Survey of mean nearest-neighbour distance and transverse speed of sound across crystals that contain lead

This table gives the mean nearest-neighbour distance and transverse speed of sound of 9 crystals that contain lead. The values are results of calculations with PET-MAD-S 1.6+D3(BJ) in UPET.

```
crystal     structure  mean nearest-neighbour distance (Å)  transverse speed of sound (km/s)
Si4GePbN8       F-43m                               1.8898                             4.972
SiSn2PbO8        Cmmm                               1.9191                             3.696
Ti2SnPbO6        I4mm                               1.9629                             2.488
PbTiO3           P4mm                               1.9943                             2.478
Ba2TiPbO6       Fm-3m                               2.1761                             3.546
CaPbF4           R-3m                               2.3938                             2.264
Cs3Cd2PbF9      P-3m1                               2.4303                             2.010
MgSnPbBr6        P312                               2.7651                             1.609
MgPb2Br6        P-31m                               2.7731                             1.577
```

Crystals with a larger mean nearest-neighbour distance tend to have a lower transverse speed of sound. The rule is not strict. Ba2TiPbO6 is an exception. Its mean nearest-neighbour distance is larger than that of Ti2SnPbO6 (2.1761 Å against 1.9629 Å). Yet its transverse speed of sound, 3.546 km/s, is higher than that of Ti2SnPbO6, 2.488 km/s. Among these crystals, the transverse speed of sound of Si4GePbN8 is highest, namely 4.972 km/s. That of MgPb2Br6 is lowest, namely 1.577 km/s.